### Calculated change in volume per atom and distance to the site's neighbours of point defects in crystals that contain selenium

The table below lists the change in volume per atom and distance to the site's neighbours of 12 point defects in crystals that contain selenium, all of which were calculated with rVV10 in VASP.

| crystal | crystal structure | defect | change in volume (%) | mean distance to neighbours (Å) |
|---|---|---|---|---|
| HfIn2Se3 | P2_1/m | Zn-doped, cell of 24 atoms | -2.089 | 3.1658 |
| PbSe | rock salt | 6.25% Bi | -0.123 | 3.0644 |
| GaTlSeS | P-6m2 | Pb-doped, cell of 32 atoms | 2.591 | 3.0195 |
| GeSb2Te2Se2 | R3m | P-doped, cell of 28 atoms | -1.708 | 2.9634 |
| InSe | P-6m2 | 25% Y | 3.142 | 2.8967 |
| Mo2Te3Se | P3m1 | 16.7% Sb | -1.527 | 2.8443 |
| GeSb2Se4 | R3m | 25% In | 0.510 | 2.7832 |
| TeSe | P2 | 8.33% Sb | -0.655 | 2.7540 |
| Pt3SnSe4S4 | P2/m | 25% Cl | 3.346 | 2.7237 |
| Mo2TeSeS2 | P3m1 | Sb-doped, cell of 36 atoms | 2.772 | 2.6988 |
| MoSe2 | P6_3/mmc | Ru-doped, cell of 24 atoms | 0.390 | 2.5397 |
| NbMoSe4 | Pmma | 25% Fe | -1.889 | 2.4957 |

Of all the crystals in the table, Zn-doped HfIn2Se3 has the largest distance to the site's neighbours at 3.1658 Å, while NbMoSe4 with 25% Fe has the smallest distance to the site's neighbours at 2.4957 Å. In this table, the change in volume per atom and the distance to the site's neighbours do not seem to be related in any clear way.